**Band gap and effective hole mass for a set of crystals of space group Cm**

In the table below, 13 crystals of space group Cm are listed together with their band gap and effective hole mass, which were calculated with PBE using the unnamed plane-wave code. The mean atomic mass is included for reference. It is obtained from the formula, not from the calculations. A band gap calculated with PBE usually underestimates the measured value. Some of the crystals considered here exist only on paper, and calculations of this kind give no indication of whether all of them can be made.

| crystal | band gap (eV) | mean atomic mass (u) | hole mass (mₑ) |
|---|---|---|---|
| Zn3Cd2Te3Se2 | 0.607 | 96.2 | 0.16 |
| Ga6AsP5 | 0.673 | 54.0 | 0.18 |
| Al2In2AsP3 | 0.992 | 56.4 | 0.20 |
| ZnHgS2 | 0.476 | 82.5 | 0.21 |
| Sc2GeSnTe5 | 0.470 | 102.1 | 0.21 |
| Al2Ga2AsP3 | 1.423 | 45.2 | 0.21 |
| Mg3Zn5Te8 | 1.379 | 88.8 | 0.30 |
| Al2Ga3In3N8 | 0.770 | 45.0 | 0.40 |
| Si2SnC3 | 0.938 | 35.2 | 0.45 |
| In4BrCl3 | 1.359 | 80.7 | 0.45 |
| Al5GaN6 | 3.561 | 24.1 | 0.71 |
| Cs4NbBiBr9Cl3 | 0.502 | 92.2 | 2.44 |
| Mg2Al3InO8 | 2.897 | 26.6 | 3.67 |

The smallest band gap is obtained for Sc2GeSnTe5, with 0.470 eV, and the largest for Al5GaN6, with 3.561 eV. A higher mean atomic mass tends to go with a smaller band gap in this table.

This does not hold for Mg3Zn5Te8 and Ga6AsP5. The mean atomic mass of Mg3Zn5Te8 is higher (88.8 u against 54.0 u), but its band gap is larger (1.379 eV against 0.673 eV). Another deviation is observed for In4BrCl3 relative to Al2Ga3In3N8. The mean atomic mass of In4BrCl3 is higher (80.7 u versus 45.0 u), whereas the band gap of In4BrCl3, at 1.359 eV, is larger than that of Al2Ga3In3N8, at 0.770 eV. Taken together, the 5 crystals that contain aluminium give a mean band gap of 1.929 eV, the remaining ones a mean of 0.800 eV.